Crystals that contain magnesium with their computed density and minimum optical phonon frequency

The table below lists the density and minimum optical phonon frequency of 14 crystals that contain magnesium. All values were calculated with PET-MAD-S 1.6 in UPET.

```
crystal      structure  density (g/cm³)  min. optical phonon at Γ (cm⁻¹)
LiLa2MgAg4      P4/mmm            6.544                            −47.0
MgNi3C           Pm-3m            6.505                            159.8
Mg3Pb5SeS7         R3m            6.228                             26.1
MgSn4Te4Se        I4mm            5.926                            −69.6
MgSn2As2          R-3m            5.649                             62.7
MgBeCd2Te4        P3m1            5.042                             24.6
Mg3Zn3Te5Se       P3m1            4.546                             24.1
Y3MgN            Pm-3m            4.390                            132.0
Rb2Mg2BiSb        P4mm            4.382                             59.8
SrMgBr4         P4/mmm            4.009                            −87.1
MgCdPF           P-6m2            3.775                           −199.5
Mg4CdSe4S         Imm2            3.551                             47.5
Li2MgIn        Heusler            3.430                            141.1
Mg10InTl            C2            3.429                             50.8
```

If you sort the entries by minimum optical phonon frequency, the density does not follow any clear pattern. Of all entries, LiLa2MgAg4 has the highest density (6.544 g/cm³) and Mg10InTl has the lowest density (3.429 g/cm³). A word on the phonon frequencies listed here: any negative number marks an imaginary frequency, which tells us the structure is unstable in this form.